Computed density of states near the Fermi level and work function in single layers

Calculations with LDA, performed in PySCF, provide the density of states near the Fermi level and work function of the 12 single layers gathered in the following table. The geometries were taken from an earlier relaxation with PBE.

```
crystal,DOS within 0.2 eV of the Fermi level (states/eV per atom),work function (eV)
NiTe,0.931,4.574
GeSnTe4,0.639,5.335
MoSnTe4,0.567,5.092
MoS2,0.474,5.333
TaS2,0.464,5.187
WS2,0.411,5.000
MoSnS4,0.397,6.157
MoSnSe4,0.354,5.489
Cd4Te3Se,0.246,5.041
ReSnSe2S2,0.235,5.396
ZrTeSe,0.218,5.164
HfTeSe,0.173,5.039
```

The work function does not follow the density of states near the Fermi level in any recognizable way across these crystals. Among these crystals, MoSnS4 has the largest work function, at 6.157 eV, while NiTe has the smallest, at 4.574 eV. The mean work function is 5.494 eV among the 5 crystals that contain tin and 5.048 eV among the remaining ones.